## Table of band gap, ionisation energy and electron affinity, films that contain sulfur

The table below lists the band gap, ionisation energy and electron affinity of 9 films that contain sulfur, calculated with PBEsol in PySCF 2.15.1. The crystal structures were relaxed beforehand with r2SCAN.

```
crystal,crystal structure,film,band gap (eV),ionisation energy (eV),electron affinity (eV)
Cd3Se2S(010),Cmc2_1,7.4 Å,1.4,5.76,4.3
Cd2SeS(10-10),P6_3mc,11.0 Å,0.9,5.61,4.7
Zr2HfS6(0001),P-3m1,8.7 Å,0.7,5.58,4.9
Li2S(110),antifluorite,4.0 Å,3.6,5.47,1.9
PtS(101),P4_2/mmc,18.1 Å,0.3,5.30,5.0
ZnPbS2(11-20),R3m,3.9 Å,2.0,5.29,3.3
PbSnS2(010),Amm2,8.1 Å,1.0,5.17,4.1
KInS2(11-20),R-3m,5.9 Å,1.6,4.44,2.8
SnPb4Se3S2(11-20),R-3m,8.5 Å,0.9,4.41,3.5
```

In most cases, a crystal with a larger electron affinity has a smaller band gap. The tendency does not hold for Cd3Se2S(010) and SnPb4Se3S2(11-20). Although the electron affinity of Cd3Se2S(010) is larger (4.3 eV, compared with 3.5 eV), its band gap of 1.4 eV is larger than the 0.9 eV of SnPb4Se3S2(11-20). The band gap ranges from 0.3 eV for PtS(101) to 3.6 eV for Li2S(110).